Degree of spin polarisation near the Fermi level, mean nearest-neighbour distance and net spin moment per atom of crystals that contain nickel

Here you will find calculated values of the degree of spin polarisation near the Fermi level, mean nearest-neighbour distance and net spin moment per atom for 11 crystals that contain nickel. The calculations were done with PBE in GPAW. The mean atomic mass depends only on the formula and is listed for reference, not as a calculated result.

| crystal | mean atomic mass (u) | degree of spin polarisation (%) | mean nearest-neighbour distance (Å) | net moment per atom (μB) |
|---|---|---|---|---|
| CoNiPd2 (Cmmm) | 83 | 76.6 | 2.64 | 0.8 |
| MnNi2Sb (Heusler) | 74 | 9.8 | 2.62 | 1.0 |
| InCo2Ni (I4/mmm) | 73 | 73.5 | 2.62 | 0.8 |
| FeNi2Pt (C2/m) | 92 | 72.0 | 2.56 | 1.1 |
| CoNi2Pt (C2/m) | 93 | 72.4 | 2.53 | 0.9 |
| NiCu (R-3m) | 61 | 24.7 | 2.52 | 0.1 |
| MnNi2Ge (Heusler) | 61 | 23.8 | 2.51 | 1.0 |
| TiCoNiCu (P4mm) | 57 | 18.2 | 2.50 | 0.1 |
| Fe7Ni (Im-3m) | 56 | 21.6 | 2.48 | 2.3 |
| Fe3Co2Ni (Cmmm) | 57 | 71.8 | 2.46 | 2.1 |
| FeCoNi2 (Heusler) | 58 | 82.0 | 2.45 | 1.5 |

CoNiPd2 has the largest mean nearest-neighbour distance in this set, 2.64 Å, while FeCoNi2 has the smallest, 2.45 Å. There is a tendency, with some exceptions, for the mean nearest-neighbour distance to be larger in crystals where the mean atomic mass is higher. Not every pair follows the trend. CoNi2Pt, whose mean atomic mass is higher than that of MnNi2Sb (93 u versus 74 u), has a mean nearest-neighbour distance of 2.53 Å, which is smaller than the 2.62 Å found for MnNi2Sb.